## Calculated band gaps for crystals of space group P-1

This entry records band gaps of 8 crystals of space group P-1. The values were calculated with rev-vdW-DF2, using Quantum ESPRESSO 7.5. The mean atomic mass needed no calculation beyond the formula.

| crystal | mean atomic mass (u) | band gap (eV) |
|---|---|---|
| W2NCl8 | 60.5 | 0.0 |
| NbS3 | 47.3 | 0.2 |
| Hg4Se3S | 133.9 | 0.8 |
| Sn3SeO6 | 53.1 | 1.5 |
| SiPb5O8 | 85.1 | 2.0 |
| PbC2O4 | 42.2 | 2.7 |
| AsP2H5O10 | 16.8 | 3.8 |
| P3H5O10 | 14.3 | 5.4 |

Where the band gap was larger, the mean atomic mass was mostly lower. Against this tendency, SiPb5O8 had a larger band gap than NbS3 (2.0 eV and 0.2 eV) but a higher mean atomic mass (85.1 u and 47.3 u). The largest band gap was found for P3H5O10, at 5.4 eV. The smallest band gap was that of W2NCl8, at 0.0 eV.